I ran LDA calculations in VASP for 9 crystals that contain zinc. The table gives their mean nearest-neighbour distance and density. The mean atomic mass was not calculated. It is read off from the formula of each crystal.

```
crystal      structure  mean atomic mass (u)  mean nearest-neighbour distance (Å)  density (g/cm³)
ZnCdTe2          P-4m2                   108                                 2.66             5.99
ZnSb              Pbca                    94                                 2.60             6.71
LaZnSbO         P4/nmm                    86                                 2.53             7.07
Zn5CdTe3Se3         Cm                    88                                 2.48             5.80
Zn5Te2S3        I4/mmm                    68                                 2.44             6.01
Mg3ZnS4          P-43m                    33                                 2.36             2.62
Ti4ZnPbN2        P-6m2                    62                                 2.26             7.59
ZnSnN2          Pna2_1                    53                                 2.02             6.74
ZnGeO3             R-3                    37                                 1.89             6.40
```

The mean nearest-neighbour distance ranges from 1.89 Å for ZnGeO3 to 2.66 Å for ZnCdTe2. Crystals with a higher mean atomic mass mostly have a larger mean nearest-neighbour distance as well. It is a tendency, not a strict rule. Compare ZnSnN2 with Mg3ZnS4. ZnSnN2 has the higher mean atomic mass of the two, 53 u against 33 u. Its mean nearest-neighbour distance is still smaller, 2.02 Å against 2.36 Å.

Measured volumes are usually slightly larger than those from LDA. So the densities here are probably slightly too high.